Table of formation energy, bulk modulus and elastic constant C44, calculated with MACE-MPA-0 in MACE, covering 15 crystals that contain gallium. Unlike the other columns, the mean atomic mass follows from the formula alone.

| crystal | structure | formation energy (eV/atom) | bulk modulus (GPa) | mean atomic mass (u) | C44 (GPa) |
|---|---|---|---|---|---|
| AlGa3Au4O8 | P-3m1 | -1.455 | 141 | 72.0 | 33.43 |
| Be4GaRe | F-43m | -0.075 | 231 | 48.7 | 76.29 |
| Mn2AlGaIn2 | P4mm | 0.016 | 64 | 72.7 | 17.36 |
| Ga3AlAs4 | P-43m | -0.387 | 69 | 67.0 | 46.98 |
| Ga2CO | R3m | -0.528 | 122 | 41.9 | 51.68 |
| Al2GaIn2As5 | R3m | -0.333 | 62 | 72.8 | 22.03 |
| AgGaS2 | I-42d | -0.525 | 57 | 60.4 | 27.76 |
| Al2Ga2Fe7 | P-6m2 | -0.070 | 132 | 53.1 | 32.30 |
| Zn4Al7Ga | R3m | 0.056 | 60 | 43.3 | 19.23 |
| GaInP2 | P3m1 | -0.293 | 68 | 61.6 | 28.80 |
| GaCd2Ni3 | P4/mmm | -0.119 | 114 | 78.4 | 70.13 |
| Al3Ga3In2N8 | P-4 | -0.690 | 171 | 39.5 | 134.17 |
| Ga2CuSiN4 | P-6m2 | -0.221 | 169 | 35.9 | 46.60 |
| CaGa5 | F-43m | -0.216 | 41 | 64.8 | 5.12 |
| Ga5SbAs4P2 | R3 | -0.242 | 55 | 69.3 | 19.41 |

The bulk modulus broadly follows the elastic constant C44: a higher elastic constant C44 usually comes with a higher bulk modulus. Against the trend, Ga3AlAs4 has a bulk modulus of 69 GPa, lower than the 132 GPa of Al2Ga2Fe7, even though its elastic constant C44 of 46.98 GPa is higher than the 32.30 GPa of Al2Ga2Fe7. Range of elastic constant C44: from 5.12 GPa for CaGa5 up to 134.17 GPa for Al3Ga3In2N8. Matching elastic constant C44 does not mean matching bulk modulus here. Ga3AlAs4 (46.98 GPa) has a bulk modulus of 69 GPa, Ga2CuSiN4 (46.60 GPa) one of 169 GPa.